Crystals of space group P-6m2: elastic constant C12 and effective hole mass

We ran PBE+D3(BJ) calculations in the unnamed code for 12 crystals of space group P-6m2. The table shows the resulting elastic constant C12 and effective hole mass.

| crystal | C12 (GPa) | hole mass (mₑ) |
|---|---|---|
| Al2TeSe | 21.08 | 0.3 |
| In2SeS | 22.47 | 0.2 |
| Al2SeS | 26.97 | 0.5 |
| WMoTe2Se2 | 32.01 | 0.6 |
| MoTeSe | 35.06 | 0.8 |
| WMoSe4 | 39.00 | 0.9 |
| WSeS | 44.41 | 0.8 |
| WMoSe2S2 | 45.41 | 0.8 |
| MoSeS | 47.22 | 0.8 |
| WMo3S8 | 54.58 | 0.7 |
| WMoO4 | 173.92 | 0.5 |
| B4PN3 | 209.02 | 0.1 |

The highest elastic constant C12 in the table belongs to B4PN3, at 209.02 GPa. The lowest belongs to Al2TeSe, at 21.08 GPa. The table shows no clear link between effective hole mass and elastic constant C12.